Results for crystals of space group R-3m: volume per atom and density

For 14 crystals of space group R-3m, the table lists volume per atom and density. These are calculated values, obtained with r2SCAN in the unnamed plane-wave code. The mean atomic mass follows from the formula alone and needs no calculation of this kind.

\begin{tabular}{lrrr}
\hline
crystal & volume per atom (Å³) & density (g/cm³) & mean atomic mass (u) \\
\hline
TaW3 & 16.3 & 18.7 & 183 \\
Ag6Au7 & 18.6 & 13.9 & 156 \\
TiWC2 & 10.2 & 10.4 & 64 \\
NiCu3 & 11.1 & 9.3 & 62 \\
TlBiTe2 & 35.7 & 7.8 & 167 \\
V4C3O & 9.0 & 5.9 & 32 \\
Cd2AsCl & 23.7 & 5.9 & 84 \\
Sn4TeS3 & 26.3 & 5.5 & 87 \\
BaPd4O8 & 16.1 & 5.5 & 53 \\
Co4NiSi10 & 12.6 & 5.1 & 38 \\
CaZnO2 & 11.6 & 4.9 & 34 \\
Ba2N & 35.6 & 4.5 & 96 \\
NbSn3S8 & 23.5 & 4.2 & 59 \\
B4C & 7.4 & 2.5 & 11 \\
\hline
\end{tabular}

There is a general tendency for the mean atomic mass to be higher where the volume per atom is larger. The trend breaks down for Sn4TeS3 and TaW3. Although Sn4TeS3 has the larger volume per atom of the two (26.3 Å³ and 16.3 Å³), its mean atomic mass is lower than that of TaW3 (87 u and 183 u).

Of all the crystals here, TlBiTe2 has the largest volume per atom (35.7 Å³) and B4C the smallest (7.4 Å³). TlBiTe2 and Ba2N have almost the same volume per atom (35.7 Å³ and 35.6 Å³), but their mean atomic mass differs clearly (167 u against 96 u).